## Change in volume per atom and distance to the site's neighbours of point defects in crystals that contain tin

I ran PBEsol calculations in GPAW for 19 point defects in crystals that contain tin. The table gives the resulting change in volume per atom and distance to the site's neighbours for each of them.

```
crystal,crystal structure,defect,change in volume (%),mean distance to neighbours (Å)
Si3Ge2Sn,P3m1,"Bi-doped, +1% biaxial strain in the (0001) plane, cell of 24 atoms",1.212,2.6786
Si5Sn7,P3m1,14.3% Al,-3.309,2.6469
Cu2AgSn,Amm2,25% As,-1.230,2.8185
Ge4SnTe3Se2,Cm,"As-doped, cell of 30 atoms",-1.422,2.7391
Si2Ge3Sn,P3m1,"In-doped, cell of 48 atoms",-0.454,2.5724
Ge5SnTe4Se2,Cm,20% C,-4.766,2.8349
Si5GeSnC5,Cm,"Sb-doped, cell of 36 atoms",2.227,2.1099
Si2Sn,Cm,12.5% C,-6.989,2.1069
SiGe3Sn4,P3m1,"Ag-doped, cell of 32 atoms",-1.329,2.4832
CdCu2SnSe4,I-42m,"In-doped, cell of 32 atoms",-0.209,2.5924
Sn2SeS3,Imm2,25% Al,-5.551,2.4527
SnC,I-4m2,"Bi-doped, −1.5% biaxial strain in the (001) plane, cell of 32 atoms",1.032,2.2940
Cu2ZnSnSe4,I-42m,"Hg-doped, cell of 32 atoms",2.968,2.6381
Ge11Sn5,P3m1,20% Bi,2.283,2.7714
Cu3Au3Sn2,Amm2,16.7% Zn,-0.145,2.8559
Ge7Sn,P3m1,14.3% In,5.004,2.6232
SiGeSn2,R3m,"Ga-doped, cell of 28 atoms",-2.111,2.4589
Si5Ge6Sn,P3m1,"Bi-doped, cell of 48 atoms",1.969,2.7005
Si10GeSn5,P2,"Mg-doped, cell of 32 atoms",-0.122,2.5896
```

Of all entries, Cu3Au3Sn2 with 16.7% Zn has the largest distance to the site's neighbours, at 2.8559 Å, and Si2Sn with 12.5% C the smallest, at 2.1069 Å. Distance to the site's neighbours does not follow change in volume per atom here in any way I can make out.